# Volume per atom and minimum optical phonon frequency calculated for crystals that contain nickel

In this example, 10 crystals that contain nickel are compared. Their volume per atom and minimum optical phonon frequency were calculated with SevenNet-0, using SevenNet.

```
crystal                volume per atom (Å³)  min. optical phonon at Γ (cm⁻¹)
Ti2Al2NiCu2Pt (P-4m2)                  13.8                           −36.85
Co2NiRuSi8 (R3m)                       13.5                            41.12
Fe2Ni2Pt3Rh (Cmmm)                     13.3                            56.30
Co2NiSi6 (P-3m1)                       13.0                            59.22
Ni3Si2Ge (Pm)                          12.3                            91.50
Co2NiPd (Pmmm)                         12.2                            96.74
Co3Ni3Ir (R3m)                         11.7                            47.50
Ni6Si2Ge (P-62m)                       11.5                           107.37
Ni3TeO6 (R3)                           10.7                           143.83
FeNi5O6 (C2/m)                          9.6                           120.92
```

- It can be seen that volume per atom and minimum optical phonon frequency mostly run in opposite directions: the crystals with a larger volume per atom usually have a lower minimum optical phonon frequency.
- The trend does not hold everywhere. Compared with Co3Ni3Ir, Co2NiSi6 has a larger volume per atom (13.0 Å³ against 11.7 Å³), but its minimum optical phonon frequency is higher (59.22 cm⁻¹ against 47.50 cm⁻¹).
- For Ti2Al2NiCu2Pt, the volume per atom is largest in the table, at 13.8 Å³. For FeNi5O6, it is smallest, at 9.6 Å³.

By convention, imaginary phonon frequencies are listed here as negative numbers. If one of them appears, it is concluded that the structure is not stable in the form given. Calculations like these are not able to show that every one of these crystals can be made. A number of them exist only on paper.